**Crystals that contain carbon compared by minimum direct gaps**

We calculated the minimum direct gaps of 10 crystals that contain carbon with optB88-vdW. The calculations used VASP 6.6.1. The table gives the results. All geometries had been optimized with HSE06+D3 before this work. The mean atomic mass follows directly from the composition. It is not computed.

```
crystal            mean atomic mass (u)  minimum direct gap (eV)
H3C4S (P2_1/c)                    10.39                    2.697
SnH9C3Cl (P2_1/m)                 14.23                    4.661
MgH6C2 (P2_1/c)                    6.04                    3.693
TeH3C4 (P2_1/c)                   22.33                    2.075
CdH6C2 (P2_1/c)                   15.83                    3.921
GeH9C3Cl (P2_1/m)                 10.94                    5.350
HgH6C2 (P2_1/c)                   25.63                    4.239
ZnH6C2 (P2_1/c)                   10.61                    4.418
CO2 (Pbcn)                        14.67                    6.537
H3SeC4 (P2_1/c)                   16.25                    2.488
```

Mean atomic mass and minimum direct gap vary without a clear pattern across the table. The minimum direct gap ranges from 2.075 eV for TeH3C4 to 6.537 eV for CO2.